I ran PBE+D4 calculations in the unnamed plane-wave code for 8 crystals with the zinc-blende structure, and the table gives the lattice parameters a that came out of them. Unlike the other columns, the mean atomic mass follows from the formula alone.

| crystal | a (Å) | mean atomic mass (u) |
|---|---|---|
| CaO | 5.21 | 28 |
| SrO | 5.58 | 52 |
| BeTe | 5.59 | 68 |
| HgS | 5.92 | 116 |
| CuI | 5.97 | 95 |
| NaCl | 6.17 | 29 |
| HgSe | 6.17 | 140 |
| HgTe | 6.54 | 164 |

- A larger lattice parameter a usually goes with a higher mean atomic mass here.
- NaCl and HgS go against this: with 6.17 Å against 5.92 Å, NaCl has the larger lattice parameter a, while its mean atomic mass (29 u) is lower than that of HgS (116 u).
- For HgS 5.92 Å, HgSe 6.17 Å, HgTe 6.54 Å, where one element is replaced by the next heavier member of its group, the lattice parameter a goes up every time.